# Computed change in volume per atom, density of states near the Fermi level and substitution energy for point defects in crystals that contain tellurium

The following table gives calculated change in volume per atom, density of states near the Fermi level and substitution energy for 7 point defects in crystals that contain tellurium. The calculations used r2SCAN and were carried out in the unnamed code.

| crystal | crystal structure | defect | change in volume (%) | DOS within 0.4 eV of the Fermi level (states/eV per atom) | substitution energy (eV) |
|---|---|---|---|---|---|
| ScInTe2 | R3m | As-doped, cell of 28 atoms | -1.95 | 0.1 | 0.775 |
| Pt3Te4 | R-3m | Se-doped, cell of 28 atoms | -0.85 | 0.3 | 0.095 |
| CdCu2SnTe2Se2 | Fmm2 | Cl-doped, cell of 32 atoms | -1.13 | 0.3 | -0.460 |
| ThSbTe | P4/nmm | Y-doped, cell of 24 atoms | -0.70 | 0.4 | -0.500 |
| GaInTe2 | R-3m | Pb-doped, cell of 52 atoms | 0.68 | 0.4 | 0.064 |
| PdTe2 | CdI2 type | Cl-doped, cell of 54 atoms | -0.12 | 0.5 | -0.367 |
| Hf5Te4 | I4/m | Se-doped, cell of 27 atoms | -1.08 | 0.5 | -0.644 |

In most rows, a higher substitution energy is paired with a lower density of states near the Fermi level. Treat this as a tendency, not a rule. Pb-doped GaInTe2 and Cl-doped CdCu2SnTe2Se2 go against this tendency. The substitution energy of Pb-doped GaInTe2 (0.064 eV) is higher than that of Cl-doped CdCu2SnTe2Se2 (-0.460 eV), yet its density of states near the Fermi level (0.4 states/eV per atom) is higher than the density of states near the Fermi level of Cl-doped CdCu2SnTe2Se2 (0.3 states/eV per atom). A second exception is Cl-doped PdTe2, which has a higher substitution energy than Y-doped ThSbTe (-0.367 eV against -0.500 eV), yet its density of states near the Fermi level is higher than that of Y-doped ThSbTe (0.5 states/eV per atom against 0.4 states/eV per atom). The highest substitution energy in the table belongs to As-doped ScInTe2, and the lowest substitution energy belongs to Se-doped Hf5Te4. The pure elements serve as the source and sink for exchanged atoms, and all defects are neutral.